**Crystals that contain indium, calculated shear modulus, Poisson's ratio, mean nearest-neighbour distance and formation energy**

Below are the shear modulus, Poisson's ratio, mean nearest-neighbour distance and formation energy of 10 crystals that contain indium, as calculated using SevenNet-l3i5+D3(BJ) in SevenNet.

| crystal | structure | shear modulus (GPa) | Poisson's ratio | mean nearest-neighbour distance (Å) | formation energy (eV/atom) |
|---|---|---|---|---|---|
| GaIn5Sb6 | Cm | 12 | 0.360 | 2.77 | −0.04 |
| In6Te4SeS | Cm | 11 | 0.305 | 2.76 | −0.35 |
| Al5GaIn2Sb4As4 | P1 | 14 | 0.386 | 2.53 | −0.03 |
| ScInN2 | Imma | 95 | 0.282 | 2.27 | −0.96 |
| InCu2BSe4 | I-4 | 21 | 0.364 | 2.23 | −0.23 |
| ScIn3O6 | R32 | 62 | 0.331 | 2.12 | −2.12 |
| ScInO3 | R3c | 66 | 0.326 | 2.08 | −2.61 |
| AlInCu2O4 | C2/m | 52 | 0.351 | 1.90 | −1.57 |
| AlInPO5 | P1 | 41 | 0.244 | 1.69 | −2.26 |
| Al3InP2O10 | P1 | 69 | 0.229 | 1.67 | −2.50 |

A higher Poisson's ratio tends to go with a higher formation energy, although not in every case. Compare ScIn3O6 with In6Te4SeS: Poisson's ratio 0.331 against 0.305, formation energy −2.12 eV/atom against −0.35 eV/atom. Here the higher Poisson's ratio comes with a lower formation energy, contrary to the tendency. The Poisson's ratio ranges from 0.229 for Al3InP2O10 to 0.386 for Al5GaIn2Sb4As4.